Densities of states near the Fermi level across crystals of two elements

Below you'll find 9 crystals of two elements with their densities of states near the Fermi level. These are calculated values. The method was HSE12, run in the unnamed code. The structures were not relaxed with the method used here. That step was done with r2SCAN. Unlike the other columns, the mean atomic mass is fixed by the formula.

| crystal | DOS within 0.2 eV of the Fermi level (states/eV per atom) | mean atomic mass (u) |
|---|---|---|
| Cu2Ag3 (P4/nmm) | 0.239 | 90.14 |
| Y6O (P-31m) | 1.041 | 78.49 |
| Ti5Se4 (I4/m) | 0.488 | 61.69 |
| NbW8 (I4/mmm) | 0.289 | 173.74 |
| Ti6O (P-31m) | 0.400 | 43.31 |
| Sb3Te2 (R-3m) | 0.432 | 124.10 |
| Sc6O (P-31m) | 0.924 | 40.82 |
| RuO3 (P6_322) | 0.219 | 37.27 |
| Cr2Al (I4/mmm) | 0.391 | 43.66 |

Mean atomic mass and density of states near the Fermi level don't seem to be related here in any clear way.